**Results for films with (100) faces: ionisation energy, minimum direct gap, electron affinity and surface energy**

For 11 films with (100) faces, ionisation energy, minimum direct gap, electron affinity and surface energy were calculated with PBE in Quantum ESPRESSO 7.5. The table sums up what came out.

| crystal | crystal structure | film | ionisation energy (eV) | minimum direct gap (eV) | electron affinity (eV) | surface energy (J/m²) |
|---|---|---|---|---|---|---|
| HfTiO4(100) | Pmn2_1 | 7.8 Å | 7.38 | 3.93 | 3.465 | 0.46 |
| LaLuO3(100) | Pnma | 12.0 Å | 5.31 | 3.29 | 2.109 | 1.00 |
| TiGeO4(100) | P-42_1m | 6.8 Å | 7.95 | 2.35 | 5.646 | 0.66 |
| HfSnO4(100) | P-42_1m | 7.3 Å | 7.75 | 2.30 | 5.463 | 1.18 |
| MgZnO2(100) | Pmn2_1 | 8.3 Å | 5.74 | 2.19 | 3.592 | 1.10 |
| Al2InP3(100) | Cmc2_1 | 17.9 Å | 5.62 | 2.06 | 3.930 | 0.77 |
| ZrTi3O8(100) | Cmmm | 9.9 Å | 7.33 | 1.55 | 5.777 | 0.75 |
| CdHg4S5(100) | I-4m2 | 4.2 Å | 5.68 | 1.30 | 4.381 | 0.15 |
| SrZnPF(100) | P4/nmm | 4.0 Å | 4.44 | 1.28 | 3.165 | 0.60 |
| AlGa2SbP2(100) | I-4m2 | 4.1 Å | 4.72 | 0.94 | 3.778 | 0.49 |
| CaPbB4C4(100) | I422 | 8.1 Å | 4.52 | 0.79 | 3.998 | 1.89 |

The minimum direct gap is largest for HfTiO4(100), at 3.93 eV, and smallest for CaPbB4C4(100), at 0.79 eV. In most cases a higher ionisation energy goes along with a larger minimum direct gap. Compare ZrTi3O8(100) with LaLuO3(100): ZrTi3O8(100) has the higher ionisation energy, 7.33 eV against 5.31 eV, and still its minimum direct gap is smaller, 1.55 eV against 3.29 eV. HfTiO4(100) and ZrTi3O8(100) have nearly the same ionisation energy (7.38 eV and 7.33 eV), but their values for minimum direct gap differ clearly: 3.93 eV against 1.55 eV. Taking the 6 crystals that contain oxygen as one group, their mean minimum direct gap is 2.60 eV, while the rest of the table averages 1.27 eV.